Each row of the table is one of 10 films that contain arsenic, with its surface energy and work function as obtained from PBEsol calculations in VASP 6.6.1.

```
crystal,crystal structure,film,surface energy (J/m²),work function (eV)
Al3InAs4(100),I4/mmm,10.7 Å,0.4,4.74
BaCu2As2(101),I4/mmm,7.9 Å,0.7,4.36
SrAg2As2(100),P4/nmm,6.6 Å,0.8,4.21
Ni4BiAs3(100),Imm2,9.2 Å,1.0,4.71
BaCo2As2(101),I4/mmm,7.3 Å,1.0,3.82
BaCr2As2(101),I4/mmm,7.6 Å,1.1,4.10
ZrHfAs4(100),Pmn2_1,5.5 Å,1.5,4.60
Co2SbAs(010),Cm,5.5 Å,1.5,4.73
RuAsP(100),Pmn2_1,5.8 Å,1.8,4.71
AlWAs(110),I4mm,7.0 Å,2.0,4.19
```

There is no clear connection here between the surface energy and the work function. If only the 3 crystals that contain barium are considered, the mean work function is 4.09 eV. The remaining crystals give a mean of 4.56 eV. The work function ranges from 3.82 eV for BaCo2As2(101) to 4.74 eV for Al3InAs4(100).